The table below lists the distance to the site's neighbours and change in volume per atom of 13 point defects in crystals that contain gallium, calculated with PBE in GPAW.

```
crystal      crystal structure                                                               defect  mean distance to neighbours (Å)  change in volume (%)
Al3Ga3Fe2                 P2/m                                           Ge-doped, cell of 32 atoms                             2.29                 -0.07
Ga2SbAs                    R3m                                                             14.3% Sn                             2.62                  0.00
GaMo3                    Pm-3n                                           Al-doped, cell of 32 atoms                             2.77                  0.01
Nb2GaC                P6_3/mmc                                                             12.5% Al                             3.00                  0.07
GaInS3                     R32                                           Zn-doped, cell of 30 atoms                             2.57                  0.22
AlGa7As8                    Cm                                                             6.25% Ge                             2.47                  0.24
GaAs               zinc blende                                           Ge-doped, cell of 32 atoms                             2.54                  1.13
Al2Ga3InAs6               P3m1                                           Pb-doped, cell of 48 atoms                             2.75                  2.00
Al4GaSbAs4                 R3m                                           Te-doped, cell of 30 atoms                             2.75                  2.46
GaAlAs2                    R3m                                           Te-doped, cell of 28 atoms                             2.72                  2.73
Ga2Pt                   I4/mmm  Pb-doped, −0.8% biaxial strain in the (001) plane, cell of 24 atoms                             2.74                  2.79
YGa2                    P6/mmm                                                             12.5% Sn                             2.60                  2.95
GaAgSe2                  I-42d                                                               25% Cd                             2.71                  3.16
```

The largest change in volume per atom in the table is found for GaAgSe2 with 25% Cd (3.16 %), and the smallest change in volume per atom for Ge-doped Al3Ga3Fe2 (-0.07 %). In this set of crystals, distance to the site's neighbours and change in volume per atom do not appear to be related in any clear way. The change in volume per atom of Al-doped GaMo3 (0.01 %) and that of Pb-doped Al2Ga3InAs6 (2.00 %) differ clearly, even though their distance to the site's neighbours is almost the same (2.77 Å and 2.75 Å).